Crystals that contain lanthanum, calculated maximum zone-centre phonon frequency without LO shift and density

The table below gives the maximum zone-centre phonon frequency without LO shift and density of 13 crystals that contain lanthanum, which I calculated with PET-OMAD-S in UPET. Unlike the other columns, the mean atomic mass is fixed by the formula.

| crystal | structure | max. phonon at Γ, no LO shift (cm⁻¹) | density (g/cm³) | mean atomic mass (u) |
|---|---|---|---|---|
| La3TlC | Pm-3m | 113.05 | 7.52 | 126.62 |
| La2ZnAg4Pb | R-3m | 158.21 | 9.03 | 122.73 |
| La6MgIn | P4/mmm | 172.79 | 6.47 | 121.57 |
| LaPd5 | P6/mmm | 256.28 | 10.22 | 111.83 |
| La6MgAl | P4/mmm | 177.43 | 6.03 | 110.59 |
| LaLuRu6Si4 | P6/mmm | 467.22 | 8.99 | 86.05 |
| Rb3La2P3 | R-3m | 363.80 | 2.96 | 78.39 |
| Ba2LaSbS6 | Fm-3m | 402.04 | 4.44 | 72.77 |
| RbLaAl2As2 | Pm | 330.34 | 3.72 | 71.36 |
| LaScSi | I4/mmm | 306.39 | 4.82 | 70.65 |
| Ca3LaGe8 | P-4m2 | 263.73 | 5.06 | 70.02 |
| LaAlP2 | P3m1 | 402.24 | 3.52 | 56.96 |
| LaYO3 | P3m1 | 444.29 | 6.15 | 55.16 |

Of all entries, LaLuRu6Si4 shows the highest maximum zone-centre phonon frequency without LO shift (467.22 cm⁻¹) and La3TlC the lowest (113.05 cm⁻¹). On the whole, the maximum zone-centre phonon frequency without LO shift falls as the mean atomic mass rises, though not for every pair. LaLuRu6Si4 and Ca3LaGe8 go against this: LaLuRu6Si4 has the higher mean atomic mass of the two (86.05 u against 70.02 u), yet its maximum zone-centre phonon frequency without LO shift is higher (467.22 cm⁻¹ against 263.73 cm⁻¹). These results say nothing about whether each crystal can actually be made. Some of them exist only on paper.